The following table gives the density of states near the Fermi level, maximum shift of a host atom and outward shift of the neighbours for 7 point defects in crystals that contain selenium. Every entry is the result of a PBE+D3(BJ) calculation performed with GPAW.

| crystal | crystal structure | defect | DOS within 0.4 eV of the Fermi level (states/eV per atom) | max. shift of a host atom (Å) | mean outward shift of neighbours (Å) |
|---|---|---|---|---|---|
| HfSeS | P-6m2 | Hf vacancy (next to 6 Se), cell of 23 atoms | 0.297 | 0.545 | −0.23 |
| P4Se3S3 | Cm | S vacancy (2-fold site), cell of 29 atoms | 0.238 | 0.188 | −0.07 |
| TaMoSe2S2 | P-6m2 | Se vacancy, cell of 23 atoms | 0.438 | 0.049 | −0.05 |
| TiMoSe4 | P-6m2 | Mo vacancy, cell of 23 atoms | 0.597 | 0.031 | −0.02 |
| TaSeS | P6_3mc | Ta vacancy, cell of 23 atoms | 0.551 | 0.127 | 0.02 |
| NbW3Se4S4 | Pm | Se-on-W antisite (next to 2 S and 4 Se), cell of 24 atoms | 0.398 | 0.177 | 0.09 |
| TiSe2 | CdI2 type | Se vacancy, cell of 26 atoms | 0.409 | 0.285 | 0.28 |

On the whole, crystals with a larger maximum shift of a host atom have a lower density of states near the Fermi level, although there are exceptions. Consider the Hf vacancy in HfSeS and the S vacancy in P4Se3S3. The maximum shift of a host atom is 0.545 Å for the Hf vacancy in HfSeS and 0.188 Å for the S vacancy in P4Se3S3, so the Hf vacancy in HfSeS has the larger maximum shift of a host atom. Its density of states near the Fermi level, however, is higher: 0.297 states/eV per atom, as against 0.238 states/eV per atom.